I calculated the product of resistivity and mean free path, electron–phonon coupling constant and volume per atom of 6 crystals that contain silicon with r2SCAN, using the unnamed plane-wave code, and the values are collected below.

```
crystal   structure  resistivity × mean free path (×10⁻¹⁶ Ω m²)  electron–phonon coupling λ  volume per atom (Å³)
AlCo2Si2      P-3m1                                       14.00                         0.2                  12.0
WMoSiC         P3m1                                       16.27                         0.3                  12.5
Ta3NbSi2       Fmm2                                       19.18                         0.4                  16.1
PtSi2          Pnnm                                       17.89                         0.4                  16.0
TiNbSi4        Amm2                                       15.52                         0.5                  14.5
SiTe2     CdI2 type                                       21.68                         1.0                  29.5
```

Broadly, the product of resistivity and mean free path rises with the volume per atom across the table, though not in every case. Compared with WMoSiC, TiNbSi4 has a larger volume per atom (14.5 Å³ against 12.5 Å³) and still a product of resistivity and mean free path that is smaller (15.52 ×10⁻¹⁶ Ω m² against 16.27 ×10⁻¹⁶ Ω m²). At the top of the range in volume per atom is SiTe2 with 29.5 Å³, at the bottom AlCo2Si2 with 12.0 Å³.